The table lists the density and volume per atom of 12 crystals that contain tantalum, calculated with PET-OMat-S in UPET 0.3.1. The mean atomic mass is not a calculated result but follows directly from the chemical formula.

```
crystal             density (g/cm³)  mean atomic mass (u)  volume per atom (Å³)
TaW2 (CdI2 type)              18.13                182.88                  16.7
TaW2C2 (P6_3/mmc)             15.02                114.53                  12.7
Ta2CrWN4 (Pmm2)               13.30                 81.72                  10.2
Ta3SiC2 (P6_3/mmc)            12.74                 99.16                  12.9
Ta2SiC (P4/mmm)               11.81                100.50                  14.1
Ta3AlCo8 (R3m)                11.61                 86.77                  12.4
ZrTaC2 (P3m1)                 10.20                 74.05                  12.1
TaWSi3Ge (P4mm)                9.87                 86.95                  14.6
TaFePb2O6 (Fm-3m)              9.80                 74.72                  12.7
TaNb7N8 (P-6m2)                8.98                 58.96                  10.9
Ti2TaVSi4 (Pmm2)               6.19                 55.00                  14.8
Ta2NbAsO10 (Pm)                5.95                 49.27                  13.7
```

TaW2 has the highest density in the table, and Ta2NbAsO10 has the lowest density. A higher mean atomic mass is, in most cases, accompanied by a higher density. The trend does not hold for Ta2SiC and Ta2CrWN4. Although the mean atomic mass of Ta2SiC is higher (100.50 u compared with 81.72 u), its density is lower, at 11.81 g/cm³ against 13.30 g/cm³. Ta2SiC is less dense than Ta2CrWN4 although its atoms are heavier, because they take up more room (14.1 Å³ per atom against 10.2 Å³).

Such calculations leave open whether each crystal can be prepared. Some of them exist only on paper.